# Surface energy and mean nearest-neighbour distance across films with (0001) faces

This table holds surface energy and mean nearest-neighbour distance for 9 films with (0001) faces, all calculated in GPAW 26.7.0 at the PBEsol level.

```
crystal         crystal structure    film  surface energy (J/m²)  mean nearest-neighbour distance (Å)
Co3W(0001)               P6_3/mmc   4.0 Å                   3.01                               2.3763
MoSn2(0001)                P6_222   4.9 Å                   1.30                               2.7588
Sb(0001)                     R-3m  11.1 Å                   0.28                               2.9124
Ni3Sn(0001)              P6_3/mmc   6.3 Å                   1.69                               2.5264
Ge(0001)                      hcp  12.5 Å                   0.62                               2.8962
In2O3(0001)                P3_121   7.4 Å                   1.30                               2.0642
InMo3Te3(0001)             P6_3/m   4.6 Å                   0.93                               2.7042
Lu2S3(0001)                  R-3c  12.0 Å                   0.29                               2.5956
W4Mo(0001)                   R-3m   4.6 Å                   3.85                               2.4790
```

Mean nearest-neighbour distance and surface energy tend to move in opposite directions: where mean nearest-neighbour distance is larger, surface energy is usually lower. MoSn2(0001) and Lu2S3(0001) break the pattern. Mean nearest-neighbour distance: 2.7588 Å for MoSn2(0001), 2.5956 Å for Lu2S3(0001). Surface energy: 1.30 J/m² for MoSn2(0001), 0.29 J/m² for Lu2S3(0001), so the surface energy of MoSn2(0001) is higher. Mean nearest-neighbour distance is largest for Sb(0001), at 2.9124 Å, and smallest for In2O3(0001), at 2.0642 Å.